Films with (001) faces: electron affinity and band gap

The table below lists the electron affinity and band gap of 12 films with (001) faces, as calculated with PBEsol in GPAW 26.7.0.

```
crystal        crystal structure                    film  electron affinity (eV)  band gap (eV)
BaCl2(001)                     –  9 Å, Cl at the surface                     1.6           5.27
LiBr(001)              rock salt                  16.5 Å                     1.7           4.90
SnF2(001)               P4_12_12                   6.2 Å                     3.0           2.86
HfSO(001)                  P2_13                   5.7 Å                     3.2           2.57
Mg2ZnO3(001)              I4/mmm                  19.0 Å                     2.3           2.19
Li4PH(001)                I4_1/a                   9.0 Å                     2.0           1.41
InS(001)                    Pnnm                   7.9 Å                     4.3           1.25
Bi2Se3(001)                 Pnma                  11.4 Å                     4.3           1.08
CdBiS2Cl(001)               Pnma                  18.8 Å                     4.1           0.94
GeTe(001)                 P4/nmm                  17.7 Å                     4.2           0.36
AgO(001)                  I4_1/a                  11.5 Å                     5.6           0.26
Sr2PdO3(001)                Immm                   6.4 Å                     2.6           0.23
```

In most cases, the crystals whose electron affinity is larger are those whose band gap is smaller. One exception is InS(001). Its electron affinity of 4.3 eV exceeds the 2.6 eV of Sr2PdO3(001), while its band gap, at 1.25 eV, is larger than that of Sr2PdO3(001), at 0.23 eV. Of the crystals in the table, AgO(001) has the largest electron affinity, at 5.6 eV, and BaCl2(001) the smallest, at 1.6 eV.